**Results for ionisation energy, band gap and electron affinity of films with (010) faces**

Calculated values of the ionisation energy, band gap and electron affinity are reported here for 9 films with (010) faces. All calculations were carried out in SIESTA 5.4.2 at the LDA level. All calculations were performed on structures previously relaxed with PBEsol.

| crystal | crystal structure | film | ionisation energy (eV) | band gap (eV) | electron affinity (eV) |
|---|---|---|---|---|---|
| Mg5ZnO6(010) | Cmmm | 6.3 Å | 4.673 | 2.63 | 2.0 |
| NbVO5(010) | Cm | 9.3 Å | 6.887 | 1.58 | 5.3 |
| SiO2(010) | Cc | 13.1 Å | 6.786 | 1.46 | 5.3 |
| Al3Ga2As3P2(010) | Cm | 4.0 Å | 5.659 | 1.87 | 3.8 |
| TlBiCl4(010) | Cmmm | 15.2 Å | 6.474 | 1.58 | 4.9 |
| AlGaInN3(010) | Cm | 4.9 Å | 5.257 | 0.77 | 4.5 |
| AuBiO3(010) | Ama2 | 6.6 Å | 5.751 | 1.01 | 4.7 |
| SiGeO4(010) | P2_1/c | 4.3 Å | 8.842 | 3.04 | 5.8 |
| AlGa2As3(010) | Imm2 | 12.1 Å | 5.192 | 0.88 | 4.3 |

- The smallest electron affinity was calculated for Mg5ZnO6(010) and the largest for SiGeO4(010), with values of 2.0 eV and 5.8 eV respectively.
- A tendency is seen for the ionisation energy to rise with the electron affinity: a larger electron affinity mostly goes with a higher ionisation energy.
- This tendency is not followed by AlGaInN3(010) and Al3Ga2As3P2(010). Although AlGaInN3(010) has the larger electron affinity (4.5 eV, compared with 3.8 eV for Al3Ga2As3P2(010)), its ionisation energy of 5.257 eV is lower than the 5.659 eV of Al3Ga2As3P2(010).